### Table: substitution energy, distance to the site's neighbours and change in volume per atom of point defects in crystals that contain barium

The table lists 9 point defects in crystals that contain barium together with their substitution energy, distance to the site's neighbours and change in volume per atom. All values were calculated with PET-OMat-S in UPET 0.3.1.

| crystal | crystal structure | defect | substitution energy (eV) | mean distance to neighbours (Å) | change in volume (%) |
|---|---|---|---|---|---|
| Ba3Zr2HfO9 | P4/mmm | Pb-doped, cell of 30 atoms | 4.0 | 3.02 | -0.194 |
| Ba2NaOsO6 | Fm-3m | Cs-doped, cell of 40 atoms | 3.1 | 3.08 | 1.366 |
| BaMgF4 | Cmc2_1 | Cu-doped, cell of 24 atoms | 6.0 | 2.08 | 0.322 |
| Ba2ZrHfO6 | P4/mmm | Na-doped, cell of 30 atoms | 4.1 | 3.01 | -0.837 |
| BaSrAlGa3 | P3m1 | La-doped, cell of 24 atoms | -0.4 | 3.44 | -1.279 |
| Ba2LaCu3O6 | P4/mmm | Rb-doped, cell of 24 atoms | 3.3 | 2.95 | 0.500 |
| BaCaF4 | R-3m | Na-doped, cell of 24 atoms | 6.0 | 2.64 | -2.959 |
| BaCaSi4 | P2/m | Y-doped, cell of 24 atoms | 0.0 | 3.07 | -3.513 |
| BaBBiS4 | P-1 | Zn-doped, cell of 42 atoms | 1.0 | 2.22 | 1.645 |

For most crystals here, the substitution energy and the distance to the site's neighbours change in opposite directions. A higher substitution energy usually comes with a smaller distance to the site's neighbours. Pb-doped Ba3Zr2HfO9 and Zn-doped BaBBiS4 go against this tendency. Pb-doped Ba3Zr2HfO9 has the higher substitution energy of the two (4.0 eV and 1.0 eV), but its distance to the site's neighbours of 3.02 Å is larger than that of Zn-doped BaBBiS4, which is 2.22 Å. We treat the defects as neutral. Each energy assumes that atoms are exchanged with the pure elements.